**Mean nearest-neighbour distance, density and formation energy of crystals that contain oxygen**

The mean nearest-neighbour distance, density and formation energy below are computed values. We got them with SevenNet-0 in SevenNet, for 19 crystals that contain oxygen. Don't count the mean atomic mass as a result. It comes from the formula alone.

```
crystal     structure  mean nearest-neighbour distance (Å)  mean atomic mass (u)  density (g/cm³)  formation energy (eV/atom)
Ag6SbAsO8         P23                               2.0334                  60.7              6.5                       -0.63
SnPbTeO2         I4mm                               2.4717                  97.1              8.0                       -0.94
AlAu2PbO4       P-3m1                               2.0735                  86.5             10.1                       -1.11
BaCuAgO2         C2/c                               2.0596                  68.1              6.2                       -1.28
PbSO4          Pmn2_1                               1.6615                  50.5              5.3                       -1.49
SnO2             Pa-3                               2.1134                  50.2              7.2                       -1.58
In2O3            Pbca                               2.1577                  55.5              7.1                       -1.59
CaZn2O3        I4/mmm                               2.1160                  36.5              5.3                       -1.84
Ba2CaIrO6       Fm-3m                               2.1950                  60.3              6.6                       -2.16
K2Si2Pb2O7        P-3                               1.9238                  50.8              4.9                       -2.18
CaTiSnPbO6        I-4                               2.1051                  51.0              6.7                       -2.28
Ca2NbBiO6        Pmm2                               2.0681                  47.8              4.7                       -2.35
ScTiAlBiO6         R3                               1.9956                  42.5              6.0                       -2.59
SrZr2PbO6        P4mm                               2.1743                  57.3              6.3                       -2.84
BaZr2PbO6        Pmm2                               2.2073                  62.3              6.7                       -2.86
YNbO4           P-4m2                               2.1508                  41.0              5.8                       -2.90
Sr3Hf2SnO9     P4/mmm                               2.2325                  58.8              6.9                       -3.01
Al2O3            R-3c                               1.8740                  20.4              3.9                       -3.04
ZrO2           rutile                               2.1302                  41.1              5.1                       -3.33
```

For the density, the two ends are AlAu2PbO4 at 10.1 g/cm³ and Al2O3 at 3.9 g/cm³. Now compare the density with the mean atomic mass. A higher density mostly comes with a higher mean atomic mass.

But look at SnO2 and BaCuAgO2. SnO2 has the higher density, 7.2 g/cm³ against 6.2 g/cm³. Yet its mean atomic mass is lower: 50.2 u against 68.1 u. BaCuAgO2 is less dense than SnO2, although its atoms weigh more. The reason is the volume per atom: 18.35 Å³ for BaCuAgO2, 11.55 Å³ for SnO2. Density is mass over that volume. Same thing with In2O3 and Ag6SbAsO8. Look at density first. In2O3 is at 7.1 g/cm³ and Ag6SbAsO8 is at 6.5 g/cm³, so In2O3 has the higher density. Now mean atomic mass. In2O3 is at 55.5 u and Ag6SbAsO8 is at 60.7 u. So the mean atomic mass of In2O3 is lower. Here is the reason Ag6SbAsO8 loses to In2O3 in density. Its atoms spread out more, 15.58 Å³ versus 13.06 Å³ per atom. The atoms are heavier, yes. But the volume term wins.

A caveat. Not all of these crystals may be makeable. This kind of calculation does not say. Some are known only on paper.